**Summary of Young's modulus and volume per atom across crystals of space group R3m that contain selenium**

This table holds Young's modulus and volume per atom of 17 crystals of space group R3m that contain selenium, each computed with PBE using VASP.

```
crystal       Young's modulus (GPa)  volume per atom (Å³)
Zn3Cd2Te3Se2                     48                29.635
Mg4CdSe5                         43                27.472
ZnCd4TeSe4                       41                29.765
Cd5Se4S                          41                29.047
ZnCd3TeSe3                       44                29.667
CaMgTeSe                         68                26.545
MgCdSe2                          42                28.347
ZnHgSeS                          54                25.219
NbCu3Se3S                        57                22.898
SnPbSeS                          39                27.574
Zn2Cd2Te3Se                      46                31.190
TaCu3SeS3                        59                21.947
Cd3Hg2Se2S3                      42                27.927
Cd2TeSe                          38                32.967
NbCu3SeS3                        60                21.792
ZnCd3SeS3                        53                25.368
VCu3SeS3                         60                20.631
```

The Young's modulus spans 38 GPa (Cd2TeSe) to 68 GPa (CaMgTeSe). As a rule, though not without exceptions, a crystal with a larger volume per atom has a lower Young's modulus. Zn2Cd2Te3Se and SnPbSeS run against this: Zn2Cd2Te3Se has the larger volume per atom (31.190 Å³ against 27.574 Å³), yet its Young's modulus is higher, 46 GPa against 39 GPa. Of the entries, 4 contain copper. Their Young's modulus averages 59 GPa, that of the others 46 GPa.